Tabulated band gap and ionisation energy for single layers

Collected below are the band gap and ionisation energy of 11 single layers, obtained from LDA calculations carried out with Quantum ESPRESSO 7.5. The structures used here are those obtained from a preceding relaxation with PBE+D3(BJ).

| crystal | band gap (eV) | ionisation energy (eV) |
|---|---|---|
| Mg4H2O5 | 2.675 | 3.86 |
| P | 0.636 | 5.10 |
| GaCuBr4 | 0.402 | 5.44 |
| MgAl2S4 | 1.966 | 5.53 |
| TiS3 | 0.186 | 5.60 |
| HfSe2 | 0.456 | 5.70 |
| WS2 | 1.903 | 5.94 |
| MoS2 | 1.782 | 6.17 |
| SnS2 | 1.388 | 6.92 |
| HgSO4 | 2.136 | 7.71 |
| Ge2CO2 | 1.559 | 7.90 |

In this set, knowing the ionisation energy of a crystal says little about its band gap. Of the crystals listed, Mg4H2O5 has the largest band gap, at 2.675 eV, and TiS3 the smallest, at 0.186 eV. Despite an almost equal ionisation energy, 5.53 eV for MgAl2S4 and 5.60 eV for TiS3, the two crystals show a distinctly different band gap: 1.966 eV and 0.186 eV, respectively.